**Crystals that contain yttrium: elastic constant C12 and volume per atom**

I run PET-MAD-S 1.6 calculations in UPET for 11 crystals that contain yttrium, and the table shows the resulting elastic constant C12 and volume per atom.

\begin{tabular}{lrrr}
\hline
crystal & structure & C12 (GPa) & volume per atom (Å³) \\
\hline
LiY6In & P-6m2 & 29.2 & 29.006 \\
Y2MgSb2 & P4/mbm & 31.4 & 26.875 \\
YIn & CsCl type & 52.5 & 26.482 \\
LuYMgOs & F-43m & 60.8 & 21.323 \\
YGa5N6 & P3m1 & 100.0 & 12.412 \\
YSn3 & Cu3Au type & 53.8 & 25.945 \\
YGaN2 & P3m1 & 90.3 & 14.864 \\
YH2 & fluorite & 48.6 & 11.815 \\
YSc4N5 & I4/m & 77.5 & 11.989 \\
Y4PTe3 & Pm-3m & 18.7 & 27.623 \\
YAlIn2N4 & I-42m & 121.5 & 14.696 \\
\hline
\end{tabular}

YAlIn2N4 has the highest elastic constant C12 in the table, 121.5 GPa, and Y4PTe3 the lowest, 18.7 GPa. The volume per atom and the elastic constant C12 mostly run against each other. A larger volume per atom usually comes with a lower elastic constant C12. YGaN2 and YH2 go against this: YGaN2 has the larger volume per atom (14.864 Å³ against 11.815 Å³), yet its elastic constant C12 is higher, 90.3 GPa against 48.6 GPa. One more counterexample involves YSc4N5 and YAlIn2N4. For YSc4N5 the volume per atom is 11.989 Å³, and for YAlIn2N4 it is 14.696 Å³, so YAlIn2N4 has the larger volume per atom, but the elastic constant C12 of YAlIn2N4 (121.5 GPa) is higher than that of YSc4N5 (77.5 GPa). Averaged over the crystals that contain nitrogen, 4 in all, the elastic constant C12 is 97.3 GPa. For the rest it is 42.1 GPa.